Here we collect the work function and density of states near the Fermi level of 10 films with (001) faces. Every value was calculated with PBEsol, using GPAW 26.7.0.

```
crystal        crystal structure                     film  work function (eV)  DOS within 0.2 eV of the Fermi level (states/eV per atom)
Y2SnSb3(001)                   –    9 Å, Y at the surface               4.246                                                       0.32
Y2Al3As2(001)                  –  14 Å, As at the surface               3.676                                                       0.34
MoGe2(001)                  Pnma                   12.8 Å               4.020                                                       0.37
Sn4S5(001)                  I4/m                    8.3 Å               4.624                                                       0.46
VNi2H3(001)                    –   11 Å, V at the surface               4.265                                                       0.61
Ta2NbSi6(001)                  –  13 Å, Ta at the surface               4.229                                                       0.65
IrO2(001)                      –  10 Å, Ir at the surface               4.991                                                       0.65
Ru2Si(001)                  Pnma                    3.7 Å               4.558                                                       0.85
W2Mo(001)                 I4/mmm                    9.4 Å               4.253                                                       0.98
TiPt(001)                   Pmma                   19.3 Å               3.916                                                       1.01
```

Knowing the density of states near the Fermi level of a crystal here tells you little about its work function.